Here we look at 8 point defects in crystals that contain oxygen. The table shows their outward shift of the neighbours and maximum shift of a host atom. We calculated these values with rigid-ion Morse, using LAMMPS 22 Jul 2025.

| crystal | crystal structure | defect | mean outward shift of neighbours (Å) | max. shift of a host atom (Å) |
|---|---|---|---|---|
| BaSrO2 | C2/m | Sr-on-Ba antisite, −3.6% biaxial strain in the (11-20) plane, cell of 36 atoms | -0.080 | 0.1 |
| Si2GeO6 | C2 | Ge-on-Si antisite, cell of 36 atoms | 0.102 | 0.2 |
| ZrGeO4 | I4_1/a | Ge-on-Zr antisite, cell of 24 atoms | -0.039 | 0.2 |
| Sr2CaO3 | P-3m1 | Ca-on-Sr antisite, −2.4% biaxial strain in the (0001) plane, cell of 24 atoms | -0.070 | 0.1 |
| SiGe2SnO8 | C2/m | Sn-on-Ge antisite, cell of 36 atoms | 0.108 | 0.1 |
| Mg2ZnO3 | P-3m1 | Mg-on-Zn antisite, +1.2% biaxial strain in the (0001) plane, cell of 24 atoms | 0.013 | 0.0 |
| Mg5Zn2O7 | C2/m | Zn-on-Mg antisite (site 3 of 3), cell of 28 atoms | -0.014 | 0.0 |
| MgMnO2 | C2/m | Mn-on-Mg antisite, cell of 32 atoms | 0.036 | 0.0 |

Next, compare the outward shift of the neighbours with the maximum shift of a host atom. In this table, the two show no clear relation. Take the 3 crystals that contain germanium. Their outward shift of the neighbours averages 0.057 Å. The other crystals average -0.023 Å. Which crystal has the largest outward shift of the neighbours? The answer is the Sn-on-Ge antisite in SiGe2SnO8, with 0.108 Å. The smallest outward shift of the neighbours is found for the Sr-on-Ba antisite in BaSrO2, with -0.080 Å.